## Crystals of space group P-31m: density, band gap, lattice parameter a and maximum atomic spin moment

For 6 crystals of space group P-31m, the density, band gap, lattice parameter a and maximum atomic spin moment below were calculated with PBE+D3(BJ) using VASP.

\begin{tabular}{lrrrr}
\hline
crystal & density (g/cm³) & band gap (eV) & a (Å) & max. spin moment of an atom (μB) \\
\hline
TiCl3 & 2.86 & 0.00 & 5.941 & 0.83 \\
RhRuBr6 & 5.31 & 0.00 & 6.390 & 0.68 \\
TiVCl6 & 2.76 & 0.00 & 6.138 & 1.85 \\
RuSbBr6 & 4.73 & 0.00 & 6.487 & 0.62 \\
CoRuBr6 & 5.14 & 0.00 & 6.371 & 0.66 \\
TiVI6 & 5.25 & 0.00 & 6.966 & 2.13 \\
\hline
\end{tabular}

A larger lattice parameter a tends to go with a higher density. Against this, TiVCl6 has a larger lattice parameter a than TiCl3 (6.138 Å against 5.941 Å) but a lower density (2.76 g/cm³ against 2.86 g/cm³). Of these crystals, RhRuBr6 has the highest density, at 5.31 g/cm³, and TiVCl6 the lowest density, at 2.76 g/cm³. Mean density: 5.06 g/cm³ for the 3 crystals that contain bromine, 3.62 g/cm³ for the rest.